**Volume per atom, density, formation energy and density of states near the Fermi level computed for crystals that contain nickel**

Below you will find 6 crystals that contain nickel, each with its volume per atom, density, formation energy and density of states near the Fermi level as calculated in SIESTA with PBEsol.

| crystal | structure | volume per atom (Å³) | density (g/cm³) | formation energy (eV/atom) | DOS within 0.2 eV of the Fermi level (states/eV per atom) |
|---|---|---|---|---|---|
| CoNi3Si3Ge | Pm | 12.1 | 6.725 | −0.523 | 0.291 |
| NiPt2Si6 | Immm | 15.1 | 7.559 | −0.452 | 0.275 |
| Hf2CoNi2Si4 | Imm2 | 15.0 | 7.934 | −0.353 | 0.648 |
| YNiPb3 | Cmmm | 25.4 | 10.051 | −0.070 | 0.446 |
| FeNi3 | R-3m | 10.6 | 9.084 | −0.012 | 1.185 |
| FeNi | CsCl type | 11.1 | 8.548 | 0.088 | 1.580 |

The formation energy ranges from −0.523 eV/atom for CoNi3Si3Ge up to 0.088 eV/atom for FeNi. The density of states near the Fermi level and the formation energy mostly move together in this table, with a higher density of states near the Fermi level usually meaning a higher formation energy. The tendency does not hold for CoNi3Si3Ge and NiPt2Si6. Although CoNi3Si3Ge has a higher density of states near the Fermi level (0.291 states/eV per atom against 0.275 states/eV per atom), its formation energy (−0.523 eV/atom) is lower than that of NiPt2Si6 (−0.452 eV/atom). If you separate out the 3 crystals that contain silicon, their mean formation energy is −0.443 eV/atom, compared with 0.002 eV/atom for the rest.